# Sheets that contain oxygen, calculated band gap, ionisation energy and electron affinity

Logged here are 7 sheets that contain oxygen with their band gap, ionisation energy and electron affinity, computed at the PBE0@PBE level using GPAW. Before these calculations, all structures were relaxed with r2SCAN+D3(BJ).

\begin{tabular}{lrrrr}
\hline
crystal & form & band gap (eV) & ionisation energy (eV) & electron affinity (eV) \\
\hline
MgH2O2 & 2 layers & 5.686 & 6.22 & 0.5 \\
AlHO2 & 3 layers & 6.703 & 7.30 & 0.6 \\
CaH2O2 & single layer & 6.083 & 6.73 & 0.6 \\
PbO & 3 layers & 3.925 & 5.93 & 2.0 \\
BiClO & single layer & 4.465 & 8.50 & 4.0 \\
AgNO2 & 2 layers & 3.238 & 7.87 & 4.6 \\
Ge2CO2 & 2 layers & 3.730 & 8.74 & 5.0 \\
\hline
\end{tabular}

For ionisation energy, the extremes are Ge2CO2 at 8.74 eV and PbO at 5.93 eV, the former being the highest and the latter the lowest in the set. Taken across the table, the crystals with the higher ionisation energy mostly show the larger electron affinity too. Compare AlHO2 and PbO. Although AlHO2 has the higher ionisation energy (7.30 eV, with 5.93 eV for PbO), its electron affinity is smaller, at 0.6 eV against 2.0 eV. Splitting the table, the 3 crystals that contain hydrogen average 6.75 eV in ionisation energy, and the rest average 7.76 eV.